The following table summarises calculated band gap, mean nearest-neighbour distance and density of states near the Fermi level for 11 films that contain oxygen, obtained with r2SCAN in the unnamed plane-wave code.

| crystal | crystal structure | film | band gap (eV) | mean nearest-neighbour distance (Å) | DOS within 0.2 eV of the Fermi level (states/eV per atom) |
|---|---|---|---|---|---|
| YWO4(010) | Cmmm | 6.9 Å | 0.0 | 2.0034 | 0.65 |
| Ba3IrSO5(010) | – | 12 Å, S at the surface | 0.0 | 2.1622 | 0.29 |
| Ba6NO3F2(010) | C2/m | 11.7 Å | 0.0 | 2.6054 | 0.32 |
| Sc6In2O(111) | Fm-3m | 15.4 Å | 0.0 | 2.4296 | 1.21 |
| TiNbO4(010) | Cmmm | 6.7 Å | 0.0 | 1.9097 | 0.68 |
| Ti6NO(10-11) | P-31c | 8.0 Å | 0.0 | 2.0399 | 0.90 |
| TiWO4(100) | I-4m2 | 7.8 Å | 0.0 | 1.8831 | 0.14 |
| Ba2FeBiO6(110) | Fm-3m | 11.7 Å | 0.0 | 2.0614 | 0.04 |
| Ba2IrO4(100) | I4/mmm | 8.0 Å | 0.0 | 2.1758 | 0.72 |
| Ti2AlO5(001) | Cmcm | 19.3 Å | 0.0 | 1.8642 | 0.48 |
| IrWO4(001) | P2_1/c | 5.2 Å | 0.0 | 1.8738 | 0.57 |

Neither a rising nor a falling tendency of the density of states near the Fermi level with the mean nearest-neighbour distance can be made out in these data. Although the mean nearest-neighbour distance of Ti6NO(10-11) (2.0399 Å) is close to that of Ba2FeBiO6(110) (2.0614 Å), the density of states near the Fermi level is 0.90 states/eV per atom for the one and 0.04 states/eV per atom for the other.